## Calculated effective hole mass, effective electron mass and minimum direct gap of crystals of four elements

Calculations with revPBE in SIESTA 5.4.2 were performed for 14 crystals of four elements, and the resulting effective hole mass, effective electron mass and minimum direct gap are collected in the table below. Prior to these calculations, all structures were relaxed with PBEsol. The mean atomic mass is determined by the formula alone and does not come from the calculations.

\begin{tabular}{lrrrr}
\hline
crystal & hole mass (mₑ) & electron mass (mₑ) & minimum direct gap (eV) & mean atomic mass (u) \\
\hline
LuYAl2O6 (P4/mmm) & 0.75 & 0.5 & 3.713 & 41.38 \\
Ga4In2AsP5 (Cm) & 0.22 & 0.1 & 0.759 & 61.53 \\
BaZrAl2O6 (I-42m) & 1.00 & 2.1 & 3.055 & 37.85 \\
LaYSc2O6 (P4/mmm) & 0.72 & 0.6 & 2.629 & 41.37 \\
Y2Sc2AlN5 (Cm) & 0.54 & 0.3 & 0.925 & 36.47 \\
Mg2SiSnN4 (I-4) & 1.10 & 0.3 & 2.667 & 31.43 \\
YSc2AlN4 (Cm) & 0.49 & 0.3 & 1.340 & 32.73 \\
Y2Sc2GaN5 (Cm) & 0.61 & 0.3 & 1.180 & 40.75 \\
Li2TaNbO6 (R-3) & 1.74 & 0.6 & 3.000 & 38.37 \\
MgSc4ZnO8 (F-43m) & 1.12 & 0.6 & 3.761 & 28.39 \\
Ba2TaAlO6 (P4/mmm) & 1.45 & 0.4 & 1.341 & 57.86 \\
La8Se3S3N4 (Pm) & 1.04 & 0.9 & 1.594 & 83.36 \\
KAl2TlF8 (Cmmm) & 1.51 & 0.8 & 6.095 & 37.45 \\
YSc4In3N8 (Pm) & 0.57 & 0.4 & 1.209 & 45.33 \\
\hline
\end{tabular}

Crystals with a larger minimum direct gap mostly have a larger effective hole mass as well. This does not hold for LuYAl2O6 and Ba2TaAlO6. The minimum direct gap of LuYAl2O6 is larger (3.713 eV against 1.341 eV), but its effective hole mass is smaller (0.75 mₑ against 1.45 mₑ). Similarly, the tendency is not reproduced in the comparison of MgSc4ZnO8 with Li2TaNbO6. Of the two, MgSc4ZnO8 has the larger minimum direct gap (3.761 eV, compared with 3.000 eV for Li2TaNbO6), while its effective hole mass (1.12 mₑ) is smaller than that of Li2TaNbO6 (1.74 mₑ). Although the minimum direct gap of BaZrAl2O6 (3.055 eV) is close to that of Li2TaNbO6 (3.000 eV), their effective hole mass differs clearly: 1.00 mₑ against 1.74 mₑ. For the 6 crystals that contain nitrogen, the mean minimum direct gap is 1.486 eV. For the remaining crystals it is 3.044 eV. The largest minimum direct gap in the table is found for KAl2TlF8 (6.095 eV), the smallest for Ga4In2AsP5 (0.759 eV).